# Calculated defect formation energy and maximum shift of a host atom for indium vacancies

Using the unnamed code with PBEsol, we calculated the defect formation energy and maximum shift of a host atom of 8 indium vacancies. The table summarises these values.

| crystal | crystal structure | defect | defect formation energy (eV) | max. shift of a host atom (Å) |
|---|---|---|---|---|
| GaIn5Se6 | – | In vacancy (site 4 of 5), sheet, cell of 35 atoms | 2.34 | 1.05 |
| In5As2P2N | R3m | In vacancy (site 2 of 5), cell of 29 atoms | 2.83 | 0.83 |
| GaInAs2 | P-4m2 | In vacancy (site 1 of 2), cell of 23 atoms | 3.08 | 0.49 |
| In2AsP | P-4m2 | In vacancy, cell of 31 atoms | 3.76 | 0.47 |
| AlGaIn4As6 | Cm | In vacancy (site 2 of 2), cell of 35 atoms | 3.34 | 0.45 |
| In7As6P | R3 | In vacancy (site 1 of 3), cell of 27 atoms | 3.55 | 0.39 |
| InAgSe2 | I-42d | In vacancy, cell of 31 atoms | 3.29 | 0.23 |
| YScInN3 | P3m1 | In vacancy (site 2 of 2), cell of 35 atoms | 5.27 | 0.14 |

There is a general tendency for the maximum shift of a host atom to be smaller in crystals whose defect formation energy is higher. An exception appears with the In vacancy in In2AsP and the In vacancy in InAgSe2. The maximum shift of a host atom of the In vacancy in In2AsP is larger (0.47 Å, against 0.23 Å for the In vacancy in InAgSe2), even though the In vacancy in In2AsP has the higher defect formation energy (3.76 eV, against 3.29 eV). For the maximum shift of a host atom, the two extremes are the In vacancy in GaIn5Se6, at 1.05 Å, and the In vacancy in YScInN3, at 0.14 Å.

We treat the defects as neutral, and we take the pure elements as the reservoir for atoms that are added or removed.